For 18 crystals that contain indium, the band gap and effective hole mass given below were obtained from optB88-vdW calculations carried out in SIESTA 5.4.2. Prior to these calculations, all structures were relaxed with PBEsol.

| crystal | band gap (eV) | hole mass (mₑ) |
|---|---|---|
| Sc6InN7 (R-3m) | 0.30 | 0.39 |
| InAlSb2 (Cm) | 0.52 | 0.10 |
| AlInAs2 (P3m1) | 0.54 | 0.15 |
| LiIn2CuTe4 (I-4) | 0.73 | 0.21 |
| Sc2Al2InN5 (I4/mmm) | 0.81 | 0.34 |
| Al6InSb5As2 (Imm2) | 0.86 | 0.17 |
| YScGaInN4 (R3m) | 0.98 | 0.61 |
| Y3Ga2InN6 (P3m1) | 0.98 | 0.66 |
| AlInS3 (C2/m) | 1.06 | 0.37 |
| ScGaIn2N4 (R-3m) | 1.14 | 0.46 |
| AlGa2In2P5 (Imm2) | 1.35 | 0.22 |
| AlGa3In2N6 (P31m) | 1.40 | 0.40 |
| Al3GaIn2P6 (P-4m2) | 1.62 | 0.27 |
| Al2GaIn2P5 (Cm) | 1.64 | 0.27 |
| AlGaIn2O6 (P-6m2) | 1.82 | 1.80 |
| LiInH2F2 (R3m) | 2.15 | 0.86 |
| Mg2AlIn3O8 (R-3m) | 2.21 | 1.35 |
| AlGaIn2O6 (R3) | 2.23 | 1.72 |

A larger band gap is, for most entries, accompanied by a larger effective hole mass. One exception concerns Al2GaIn2P5 and YScGaInN4. The band gap is larger for Al2GaIn2P5 (1.64 eV) than for YScGaInN4 (0.98 eV), whereas the effective hole mass is smaller for Al2GaIn2P5 (0.27 mₑ) than for YScGaInN4 (0.61 mₑ).

Separating the 3 crystals that contain oxygen from the others gives mean band gaps of 2.09 eV and 1.07 eV, respectively. The largest band gap in the table belongs to AlGaIn2O6 (R3) (2.23 eV), the smallest band gap to Sc6InN7 (0.30 eV).